Calculations with MACE-MPA-0 in MACE 0.3.16 give the elastic constant C44, formation energy and transverse speed of sound shown here. The set holds 17 crystals that contain oxygen. Calculations of this kind do not show whether all of these crystals can be made. Some exist only on paper.

| crystal | structure | C44 (GPa) | formation energy (eV/atom) | transverse speed of sound (km/s) |
|---|---|---|---|---|
| Ca2MgO3 | P-3m1 | 78.55 | -2.94 | 4.737 |
| Y2ScAlO6 | P4/mmm | 87.53 | -3.23 | 4.595 |
| YTiO3 | cubic perovskite | 62.56 | -3.13 | 3.974 |
| LuAl2BiO6 | P4/mmm | 128.94 | -2.72 | 3.696 |
| InCuSi2O6 | R3 | 36.23 | -2.07 | 3.574 |
| SnO2 | rutile | 86.02 | -1.82 | 3.564 |
| HfAl2PbO6 | P4/mmm | 116.75 | -2.62 | 3.482 |
| Ba2HfNbO6 | P4/mmm | 67.99 | -3.20 | 3.336 |
| KAsO2 | R-3m | 37.48 | -1.17 | 3.321 |
| Sr3Ta2SnO9 | P4/mmm | 55.49 | -2.79 | 3.180 |
| ThSiO4 | I4_1/amd | 57.00 | -3.54 | 3.061 |
| LaSc2BiO6 | P-3m1 | 68.39 | -3.05 | 3.014 |
| Ga4CdCuO8 | F-43m | 70.61 | -1.68 | 2.863 |
| BaEu3O4 | Pm-3m | 50.74 | -2.76 | 2.615 |
| Zn4CuO5 | R3m | 26.08 | -1.35 | 2.461 |
| BaYAu2O5 | P4/mmm | 10.61 | -1.61 | 1.768 |
| Cu2O | Pn-3m | 6.96 | -0.49 | 1.197 |

- Look at transverse speed of sound and elastic constant C44 side by side. A higher transverse speed of sound usually comes with a higher elastic constant C44.
- One exception is InCuSi2O6 compared with Ga4CdCuO8. The transverse speed of sound of InCuSi2O6 is higher (3.574 km/s against 2.863 km/s). Its elastic constant C44, 36.23 GPa, is still lower than the 70.61 GPa of Ga4CdCuO8.
- Transverse speed of sound spans from 1.197 km/s for Cu2O to 4.737 km/s for Ca2MgO3. So Ca2MgO3 has the highest transverse speed of sound and Cu2O the lowest transverse speed of sound.